Here are 14 crystals of space group Fm-3m with their density, minimum direct gap and mean nearest-neighbour distance. The values were calculated with AM05, using SIESTA. The mean atomic mass is not a result of the calculations. It follows directly from the formula.

```
crystal    density (g/cm³)  minimum direct gap (eV)  mean nearest-neighbour distance (Å)  mean atomic mass (u)
NaNF6                 2.19                      1.6                               1.6537                  18.9
NaPF6                 2.30                      7.2                               1.7182                  21.0
NaAsF6                2.61                      4.7                               1.8384                  26.5
K2PtH6                3.41                      4.1                               1.9284                  31.0
NaSbF6                2.87                      4.4                               1.9731                  32.3
NaLaZr2O6             5.26                      2.6                               2.2264                  44.0
K2PtCl6               3.38                      1.7                               2.5808                  54.0
Cs2PdF6               4.55                      2.3                               2.2017                  54.0
RbLiTa2O6             7.26                      2.1                               2.1537                  55.0
Ba2YNbO6              6.09                      2.9                               2.2175                  55.2
TaAlPb2O6             9.85                      2.7                               2.1097                  71.8
K2PtBr6               4.45                      1.0                               2.7432                  83.6
Cs2SnBr6              4.50                      1.2                               2.9061                  96.0
K2PtI6                4.83                      0.2                               2.9759                 115.0
```

K2PtI6 has the largest mean nearest-neighbour distance in the table, at 2.9759 Å. The smallest mean nearest-neighbour distance belongs to NaNF6, at 1.6537 Å. The mean atomic mass and the mean nearest-neighbour distance mostly move together in this table, with a higher mean atomic mass usually meaning a larger mean nearest-neighbour distance. Compare TaAlPb2O6 with NaLaZr2O6: the mean atomic mass is 71.8 u for TaAlPb2O6 and 44.0 u for NaLaZr2O6, so TaAlPb2O6 has the higher mean atomic mass. Even so, its mean nearest-neighbour distance of 2.1097 Å is smaller than the 2.2264 Å of NaLaZr2O6. Take NaNF6 1.6537 Å, NaPF6 1.7182 Å, NaAsF6 1.8384 Å, NaSbF6 1.9731 Å. Only one element is replaced each time, by the next one down the same group, and the mean nearest-neighbour distance goes up at each step.